### Effective hole mass, effective electron mass and band gap across a set of crystals that contain indium

We have now calculated the effective hole mass, effective electron mass and band gap for 13 crystals that contain indium, using LDA in SIESTA 5.4.2, and the results are collected in the table. The crystal structures were relaxed beforehand with r2SCAN.

| crystal | structure | hole mass (mₑ) | electron mass (mₑ) | band gap (eV) |
|---|---|---|---|---|
| Sc2AlInO6 | Cm | 2.916 | 0.484 | 3.4 |
| ScInO3 | P6_3/mmc | 1.382 | 0.331 | 2.1 |
| InHO2 | Pmn2_1 | 0.964 | 0.229 | 1.8 |
| ZrIn2PbO6 | R32 | 1.958 | 0.863 | 1.7 |
| AlGaIn2P4 | P-4m2 | 0.196 | 0.112 | 1.2 |
| ScAl3In4N8 | Pm | 0.632 | 0.192 | 1.2 |
| ScAlInN3 | P3m1 | 0.522 | 0.265 | 1.1 |
| Ba2YInSe5 | Cmc2_1 | 0.463 | 0.195 | 1.1 |
| AlGaInN3 | P6_3mc | 0.476 | 0.161 | 1.1 |
| YSc2InN4 | C2/m | 0.528 | 0.422 | 0.8 |
| YSc2AlInN5 | Imm2 | 0.420 | 0.301 | 0.6 |
| Al5Ga3In4As6P6 | P1 | 0.204 | 0.120 | 0.6 |
| Y6ScInN8 | P2/m | 0.425 | 0.216 | 0.4 |

- The effective electron mass ranges from 0.112 mₑ for AlGaIn2P4 up to 0.863 mₑ for ZrIn2PbO6.
- On the whole, the effective electron mass follows the effective hole mass upward, although some crystals may not fit the trend.
- Compare ScAl3In4N8 with YSc2AlInN5. The effective hole mass is larger for ScAl3In4N8 (0.632 mₑ against 0.420 mₑ), but the effective electron mass of ScAl3In4N8 is smaller (0.192 mₑ against 0.301 mₑ).
- For the 4 crystals that contain oxygen, the effective electron mass comes to 0.477 mₑ on average, against 0.220 mₑ for the remaining ones.